For 19 crystals of space group Pm-3m, we calculated the Poisson's ratio, elastic constant C44 and transverse speed of sound with PBE, using GPAW 26.7.0, and collect the results here. Mean atomic mass is set by the formula alone and is not a calculated quantity.

```
crystal	Poisson's ratio	C44 (GPa)	transverse speed of sound (km/s)	mean atomic mass (u)
Ag4I3Cl	0.373	9	1.3	105.95
Sb	0.321	10	1.8	121.76
Ti3TlN	0.387	48	2.2	72.40
Ba4Se3S	0.250	16	2.2	102.29
Sc3GaGe	0.239	20	3.2	55.44
Sc3AlGe	0.240	22	3.5	46.90
Sc3GaSi	0.228	23	3.5	46.54
Sc3InB	0.213	51	3.6	52.10
Sc3TlC	0.171	80	3.7	70.25
Ta4C3N	0.239	154	3.8	96.73
Fe3SnC	0.254	119	4.0	59.65
Sc3SnB	0.174	61	4.0	52.88
Sc3InN	0.191	85	4.1	52.74
TaMo3C4	0.278	133	4.1	64.61
Sc3SnC	0.182	77	4.2	53.12
Sc3InC	0.172	81	4.3	52.34
CeB6	0.219	73	4.9	29.28
LaB6	0.198	91	5.3	29.11
SrB6	0.200	73	5.7	21.78
```

- As the elastic constant C44 rises, the transverse speed of sound mostly rises too, though not in every case.
- Despite an elastic constant C44 of 154 GPa, higher than the 73 GPa of SrB6, Ta4C3N has a transverse speed of sound of 3.8 km/s, which is lower than the 5.7 km/s of SrB6.
- In this set, the elastic constant C44 is highest for Ta4C3N (154 GPa) and lowest for Ag4I3Cl (9 GPa).
- The 6 crystals that contain carbon have a mean elastic constant C44 of 107 GPa, the others 45 GPa.